Density of states near the Fermi level and Fermi velocity of crystals of two elements: calculated values

The table below lists the density of states near the Fermi level and Fermi velocity of 19 crystals of two elements, as they were calculated with optB86b-vdW in VASP 6.6.1. The column with the mean atomic mass did not come from the calculations but from the formulas.

```
crystal,DOS within 0.2 eV of the Fermi level (states/eV per atom),mean atomic mass (u),mean Fermi velocity (×10⁵ m/s)
AlGe (Cmmm),0.45,49.8,13.4
Pt2Si (I4/mmm),0.25,139.4,10.6
Si2Sn (P6/mmm),0.58,58.3,10.5
SiSn (NiAs type),0.53,73.4,10.3
MgSn (rock salt),0.62,71.5,9.7
WN (NiAs type),0.41,98.9,7.9
Ag3As (Pmm2),0.32,99.6,7.2
InS (P6_3/mmc),0.49,73.4,5.7
TaSi (NiAs type),0.48,104.5,5.2
AlW (Cmme),0.59,105.4,4.8
AlRh (P3m1),0.71,64.9,4.6
TiSi (Cmmm),0.56,38.0,4.3
CaSi (Cmcm),0.45,34.1,3.7
Fe2Co (Fmmm),0.78,56.9,3.5
TaW3 (Cu3Au type),1.40,183.1,3.5
CoAg (WC type),1.13,83.4,3.0
TiAs (NiAs type),0.83,61.4,2.9
MgCo (WC type),1.34,41.6,2.4
Mn2Co (Fmmm),1.95,56.3,2.1
```

- As a tendency, the density of states near the Fermi level decreased across the table as the Fermi velocity increased.
- This did not hold for MgSn and CaSi. The Fermi velocity of MgSn was higher (9.7 ×10⁵ m/s against 3.7 ×10⁵ m/s), while its density of states near the Fermi level was higher (0.62 states/eV per atom against 0.45 states/eV per atom).
- The tendency was likewise broken by Si2Sn when set beside Ag3As. Its Fermi velocity was higher, 10.5 ×10⁵ m/s as opposed to 7.2 ×10⁵ m/s for Ag3As, while its density of states near the Fermi level was higher, 0.58 states/eV per atom as opposed to 0.32 states/eV per atom.
- Among the crystals of the table, AlGe had the highest Fermi velocity, at 13.4 ×10⁵ m/s, and Mn2Co the lowest, at 2.1 ×10⁵ m/s.